## A table of crystals that contain aluminium with their Poisson's ratio, transverse speed of sound, longitudinal speed of sound and shear modulus

Below are the Poisson's ratio, transverse speed of sound, longitudinal speed of sound and shear modulus of 12 crystals that contain aluminium. We calculated them with MACE-MPA-0, using MACE 0.3.16.

| crystal | structure | Poisson's ratio | transverse speed of sound (km/s) | longitudinal speed of sound (km/s) | shear modulus (GPa) |
|---|---|---|---|---|---|
| Al2GaInN4 | P2/m | 0.271 | 4.53 | 8.08 | 126 |
| Sc2AlBiO6 | R-3 | 0.301 | 3.44 | 6.45 | 66 |
| AlGaCu2O4 | C2/m | 0.314 | 3.39 | 6.50 | 63 |
| AlFe3N4 | R3m | 0.320 | 3.04 | 5.91 | 48 |
| NbAlO4 | I4_1/a | 0.394 | 2.84 | 6.80 | 41 |
| Al8SbP7 | R3m | 0.306 | 3.86 | 7.30 | 40 |
| Al3P2N | P3m1 | 0.326 | 3.94 | 7.76 | 39 |
| Al5GaAs3N3 | P3m1 | 0.346 | 2.99 | 6.16 | 36 |
| Y2Mn2AlSb | Amm2 | 0.236 | 2.46 | 4.19 | 34 |
| Al5Ga3Au4 | P-42m | 0.346 | 1.94 | 4.00 | 31 |
| Al2B3Sb5 | C2 | 0.327 | 2.44 | 4.81 | 31 |
| AlGa3Sb3As | R3m | 0.283 | 2.28 | 4.14 | 26 |

Of all the crystals here, Al2GaInN4 has the highest transverse speed of sound: 4.53 km/s. At the other end sits Al5Ga3Au4, with 1.94 km/s. Here longitudinal speed of sound and transverse speed of sound mostly rise together. A higher longitudinal speed of sound usually comes with a higher transverse speed of sound. NbAlO4 is an exception. Its longitudinal speed of sound is higher than that of Sc2AlBiO6 (6.80 km/s against 6.45 km/s). Yet its transverse speed of sound is lower: 2.84 km/s against 3.44 km/s. 4 crystals in the table contain nitrogen. Their mean transverse speed of sound is 3.62 km/s. The rest average 2.83 km/s.